**Data set on aluminium-doped crystals, with distance to the site's neighbours and substitution energy**

The table lists distance to the site's neighbours and substitution energy for 10 aluminium-doped crystals, all calculated with PBEsol in VASP.

| crystal | crystal structure | defect | mean distance to neighbours (Å) | substitution energy (eV) |
|---|---|---|---|---|
| SiGe5N8 | Pm | Al-doped, cell of 28 atoms | 1.8407 | -1.05 |
| TaSiC2 | P3m1 | Al-doped, cell of 36 atoms | 2.0445 | -0.26 |
| SiSnC | P3m1 | Al-doped, cell of 24 atoms | 2.0760 | -1.30 |
| Cs2HgS2 | Pbam | Al-doped, cell of 30 atoms | 2.1572 | 0.70 |
| Si7Sn | Amm2 | Al-doped, cell of 32 atoms | 2.4087 | 0.23 |
| NiCu | P4/mmm | Al-doped, cell of 32 atoms | 2.5065 | -1.63 |
| CoNiSi4 | R-3m | Al-doped, cell of 24 atoms | 2.5362 | 0.07 |
| Cu | fcc | Al-doped, cell of 27 atoms | 2.5401 | -0.62 |
| Ga4InSb5 | Cm | Al-doped, cell of 30 atoms | 2.6707 | 0.03 |
| Au | fcc | Al-doped, cell of 27 atoms | 2.8450 | -1.29 |

No clear relation between distance to the site's neighbours and substitution energy was found in this table. Crystals that contain silicon, 5 in all, averaged 2.1812 Å in distance to the site's neighbours, against 2.5439 Å for the remaining ones. Although Al-doped NiCu and Al-doped Cu were close in distance to the site's neighbours (2.5065 Å, 2.5401 Å), their substitution energy was not: -1.63 eV for Al-doped NiCu, -0.62 eV for Al-doped Cu.

The energies listed are for neutral defects, where atoms were exchanged with the pure elements.